The following 6 crystals of space group P6_422 are listed with their elastic constant C13 and lattice parameter c, as calculated with PET-OMat-S in the program UPET 0.3.1.

```
crystal  C13 (GPa)  c (Å)
WSi2           151   6.64
CrSi2          123   6.36
TaSi2          103   6.60
NbSi2           93   6.62
VSi2            87   6.36
HfSi2           72   6.83
```

- The elastic constant C13 ranges from 72 GPa for HfSi2 to 151 GPa for WSi2.
- No consistent pattern links the lattice parameter c to the elastic constant C13 in these data.
- The series VSi2 87 GPa, NbSi2 93 GPa, TaSi2 103 GPa differs only in one element, taken from successive rows of the same group. The elastic constant C13 rises with each step.